## Elemental crystals: density and volume per atom

We ran PBEsol+D4 in the unnamed code on 17 elemental crystals. What came out is the density and volume per atom you see in the table.

```
crystal  structure  density (g/cm³)  volume per atom (Å³)
Mg             hcp              1.7                  23.2
Al             fcc              2.8                  15.8
C          diamond              3.6                   5.6
Ba             bcc              3.7                  60.9
Ge         diamond              5.4                  22.4
Ge        P6_3/mmc              5.4                  22.4
Sn        I4_1/amd              7.5                  26.2
Ni             bcc              9.5                  10.3
Cu             hcp              9.5                  11.1
Mo             bcc             10.5                  15.1
Ag             bcc             10.9                  16.4
Ag             fcc             11.1                  16.2
Hf             fcc             13.8                  21.5
Hf             hcp             13.8                  21.4
Ta             bcc             17.2                  17.5
Au             fcc             19.6                  16.7
Ir             fcc             23.1                  13.8
```

Which crystal has the highest density? That's Ir, at 23.1 g/cm³. The lowest belongs to Mg, at 1.7 g/cm³. Compare the volume per atom with the density. There's no clear pattern in this table. Here is the rule. Divide the mean atomic mass by the volume per atom. With u and Å³, multiply the result by 1.6605. That gives the density in g/cm³. The volume per atom of Ag (bcc) is 16.4 Å³. For Au it's 16.7 Å³. Almost the same. But the density is 10.9 g/cm³ for one and 19.6 g/cm³ for the other.